### Crystals of space group P31m and their calculated lattice parameter c, formation energy, effective electron mass and density

The table lists the lattice parameter c, formation energy, effective electron mass and density of 6 crystals of space group P31m, as calculated with SCAN in VASP 6.6.1.

```
crystal      c (Å)  formation energy (eV/atom)  electron mass (mₑ)  density (g/cm³)
Mg3SiSn2N6  5.3937                      −0.660                0.14             4.59
In5BN6      5.4320                      −0.135                0.06             6.90
AlIn5N6     5.5832                      −0.346                0.08             6.53
ScIn5N6     5.6711                      −0.398                0.14             6.32
YIn5N6      5.7287                      −0.376                0.11             6.48
Al6Sb3As2P  6.8546                      −0.362                0.15             3.84
```

Among the crystals listed, In5BN6 has the highest density, at 6.90 g/cm³, and Al6Sb3As2P the lowest, at 3.84 g/cm³. The density is mostly lower where the effective electron mass is larger.